Here are 16 lithium-doped crystals with their substitution energy and density of states near the Fermi level. Every value comes from a PBE calculation run in VASP 6.6.1.

```json
[
  {"crystal": "CuAsS", "crystal structure": "Pnma", "defect": "Li-doped, cell of 24 atoms", "substitution energy (eV)": -1.5, "DOS within 0.4 eV of the Fermi level (states/eV per atom)": 0.091},
  {"crystal": "Ca2ZnGe3H2", "crystal structure": "Pm", "defect": "Li-doped, cell of 32 atoms", "substitution energy (eV)": 1.5, "DOS within 0.4 eV of the Fermi level (states/eV per atom)": 0.113},
  {"crystal": "Al3NiCu2", "crystal structure": "P2/m", "defect": "Li-doped, cell of 24 atoms", "substitution energy (eV)": 1.2, "DOS within 0.4 eV of the Fermi level (states/eV per atom)": 0.224},
  {"crystal": "CaCu2O3", "crystal structure": "Pmmn", "defect": "Li-doped, cell of 24 atoms", "substitution energy (eV)": -2.1, "DOS within 0.4 eV of the Fermi level (states/eV per atom)": 0.273},
  {"crystal": "InAu", "crystal structure": "P4/mmm", "defect": "Li-doped, cell of 32 atoms", "substitution energy (eV)": -0.6, "DOS within 0.4 eV of the Fermi level (states/eV per atom)": 0.326},
  {"crystal": "Mg2AgPd", "crystal structure": "P4/mmm", "defect": "Li-doped, cell of 32 atoms", "substitution energy (eV)": 0.2, "DOS within 0.4 eV of the Fermi level (states/eV per atom)": 0.357},
  {"crystal": "In4CuAg", "crystal structure": "I422", "defect": "Li-doped, cell of 24 atoms", "substitution energy (eV)": -0.5, "DOS within 0.4 eV of the Fermi level (states/eV per atom)": 0.376},
  {"crystal": "Al4RhIr", "crystal structure": "I4/mmm", "defect": "Li-doped, cell of 24 atoms", "substitution energy (eV)": 2.3, "DOS within 0.4 eV of the Fermi level (states/eV per atom)": 0.392},
  {"crystal": "Mn3PdTe4", "crystal structure": "C2/m", "defect": "Li-doped, cell of 32 atoms", "substitution energy (eV)": -1.4, "DOS within 0.4 eV of the Fermi level (states/eV per atom)": 0.501},
  {"crystal": "CuO", "crystal structure": "P4_2/mmc", "defect": "Li-doped, cell of 32 atoms", "substitution energy (eV)": -2.1, "DOS within 0.4 eV of the Fermi level (states/eV per atom)": 0.541},
  {"crystal": "TiGaCu6", "crystal structure": "P4/mmm", "defect": "Li-doped, cell of 32 atoms", "substitution energy (eV)": 0.3, "DOS within 0.4 eV of the Fermi level (states/eV per atom)": 0.665},
  {"crystal": "Mg7Ti", "crystal structure": "P-6m2", "defect": "Li-doped, cell of 24 atoms", "substitution energy (eV)": 0.1, "DOS within 0.4 eV of the Fermi level (states/eV per atom)": 0.695},
  {"crystal": "MgPtO2", "crystal structure": "R-3m", "defect": "Li-doped, cell of 28 atoms", "substitution energy (eV)": -0.6, "DOS within 0.4 eV of the Fermi level (states/eV per atom)": 0.697},
  {"crystal": "Ti3Pd5", "crystal structure": "P4/mmm", "defect": "Li-doped, cell of 32 atoms", "substitution energy (eV)": 0.6, "DOS within 0.4 eV of the Fermi level (states/eV per atom)": 0.816},
  {"crystal": "AgSe", "crystal structure": "zinc blende", "defect": "Li-doped, cell of 32 atoms", "substitution energy (eV)": -1.3, "DOS within 0.4 eV of the Fermi level (states/eV per atom)": 0.853},
  {"crystal": "LaZn", "crystal structure": "CsCl type", "defect": "Li-doped, cell of 32 atoms", "substitution energy (eV)": 0.7, "DOS within 0.4 eV of the Fermi level (states/eV per atom)": 1.007}
]
```

Sorting the crystals by density of states near the Fermi level does not bring any clear order to their substitution energies. All defects are taken as neutral. Their energies assume that atoms are exchanged with the pure elements.